## Calculated Poisson's ratio and shear modulus for crystals of space group P3m1

The table below lists the Poisson's ratio and shear modulus of 13 crystals of space group P3m1, which I calculated with MACE-MPA-0 in MACE. The mean atomic mass did not need a calculation and simply followed from the chemical formula. The calculations did not establish that every crystal here can be made. Several are known only on paper.

```
crystal     mean atomic mass (u)  Poisson's ratio  shear modulus (GPa)
HgSiSbN                    91.11             0.41                   12
MnZnO2                     38.08             0.38                   28
NbCo2Cu                    68.58             0.36                   42
In6As5N                    89.79             0.35                   19
Ta3NbCr8                   87.64             0.34                   76
In3SbAsP                   95.35             0.33                   19
Co3PdPt2                  112.23             0.32                   84
AlCoNi                     48.20             0.31                   69
TiCrC                      37.29             0.31                   85
Al2GaSbP2                  51.23             0.30                   34
FeMoSbP                    76.13             0.30                   56
Hf3Al2MoN2                 89.17             0.28                   79
TiNb3SiC3                  48.84             0.27                  120
```

- TiNb3SiC3 had the highest shear modulus in the table (120 GPa), and HgSiSbN had the lowest shear modulus (12 GPa).
- There was a general tendency for a higher shear modulus to go with a lower Poisson's ratio.
- Ta3NbCr8 and Al2GaSbP2 did not fit this. The shear modulus of Ta3NbCr8 was higher (76 GPa against 34 GPa), but its Poisson's ratio was higher, 0.34 against 0.30.
- Taking only the 4 crystals that contain antimony, I got a mean shear modulus of 30 GPa. The others gave a mean of 67 GPa.